I used UPET with PET-OMAD-S to calculate the elastic constant C11, elastic constant C33 and density of the 7 crystals that contain tungsten in this table.

```
crystal          C11 (GPa)  C33 (GPa)  density (g/cm³)
W5Mo4 (P-3m1)        421.6      418.4            15.48
Ta2WN3 (P-62m)       509.2      668.7            14.71
Nb4W5 (P-3m1)        322.4      320.4            14.47
WMoC (P3m1)          419.7      493.1            13.11
TiRu6W (P4/mmm)      397.4      381.3            12.57
NbWO4 (I-4m2)        713.3      309.2             8.38
SrWS4 (I4_1/a)        59.4       47.4             4.41
```

Sorting by elastic constant C33 roughly sorts by density too, since higher elastic constants C33 tend to come with higher densities. An exception is Ta2WN3: its elastic constant C33 is higher than that of W5Mo4 (668.7 GPa against 418.4 GPa), yet its density is lower (14.71 g/cm³ against 15.48 g/cm³). The density ranges from 4.41 g/cm³ for SrWS4 to 15.48 g/cm³ for W5Mo4.